### Results for silicon vacancies: defect formation energy, outward shift of the neighbours, maximum gap near the Fermi level and maximum shift of a host atom

I used VASP 6.6.1 with r2SCAN to calculate the defect formation energy, outward shift of the neighbours, maximum gap near the Fermi level and maximum shift of a host atom for 9 silicon vacancies. The table gives the values I obtained.

```
crystal   crystal structure                                              defect  defect formation energy (eV)  mean outward shift of neighbours (Å)  max. gap near the Fermi level (eV)  max. shift of a host atom (Å)
SiC                  P6_3mc          Si vacancy (site 2 of 3), cell of 47 atoms                          7.30                                  0.26                                 0.7                          0.315
Al2SiO5                 P-1          Si vacancy (site 1 of 2), cell of 31 atoms                         14.93                                  0.15                                 4.2                          0.238
Si3SnO8                Cmmm          Si vacancy (site 2 of 2), cell of 23 atoms                         14.06                                  0.14                                 3.9                          0.159
Si5GeN8                  Cc          Si vacancy (site 4 of 5), cell of 27 atoms                         11.61                                  0.13                                 2.7                          0.298
SnSiO4              P-42_1m                        Si vacancy, cell of 23 atoms                         14.52                                  0.12                                 2.3                          0.180
SiGeO4              P-42_1m                        Si vacancy, cell of 23 atoms                         15.24                                  0.11                                 3.6                          0.135
BaSi6N8O               Imm2  Si vacancy (next to 3 N and 1 O), cell of 31 atoms                         11.96                                  0.09                                 3.4                          0.193
SiGe            zinc blende                        Si vacancy, cell of 53 atoms                          2.57                                 −0.13                                 0.2                          0.128
Si11Sn                   Cm        Si vacancy (site 11 of 11), cell of 35 atoms                          1.46                                 −0.52                                 0.5                          2.093
```

I found the largest maximum gap near the Fermi level for the Si vacancy in Al2SiO5, at 4.2 eV, while the smallest belongs to the Si vacancy in SiGe, at 0.2 eV. As far as I can see, the maximum gap near the Fermi level tends to be larger where the defect formation energy is higher, with some exceptions. An example that breaks the pattern is the Si vacancy in SnSiO4 compared with the Si vacancy in BaSi6N8O. Its defect formation energy (14.52 eV) is higher than that of the Si vacancy in BaSi6N8O (11.96 eV), and still its maximum gap near the Fermi level (2.3 eV) is smaller than the 3.4 eV of the Si vacancy in BaSi6N8O.